Results for crystals of two elements: volume per atom and density

Using MACE 0.3.16 with MACE-MPA-0, we obtained the volume per atom and density of 8 crystals of two elements, listed in the table below. The mean atomic mass column is computed from the chemical formula alone.

```
crystal	volume per atom (Å³)	mean atomic mass (u)	density (g/cm³)
Al2Ga (CdI2 type)	16.97	41.23	4.03
HfO2 (Pa-3)	11.52	70.16	10.12
Fe9Co7 (Pm-3m)	11.68	57.20	8.13
Y3Au2 (P4/mbm)	25.79	132.13	8.51
PtMo (Pmma)	15.20	145.52	15.89
WMo4 (Fmmm)	15.74	113.53	11.98
AgW4 (Fmmm)	16.27	168.65	17.21
Sr3Hg2 (P4/mbm)	36.66	132.81	6.02
```

Of all entries, AgW4 has the highest density, 17.21 g/cm³, and Al2Ga the lowest, 4.03 g/cm³. Crystals with a higher mean atomic mass mostly have a higher density as well. Compare Sr3Hg2 and HfO2: the mean atomic mass is 132.81 u for Sr3Hg2 and 70.16 u for HfO2, while the density is 6.02 g/cm³ and 10.12 g/cm³. Against the tendency, the density of Sr3Hg2 is lower. The lower density of Sr3Hg2 relative to HfO2 comes from the room its atoms take up, 36.66 Å³ per atom versus 11.52 Å³, and this outweighs their higher mass.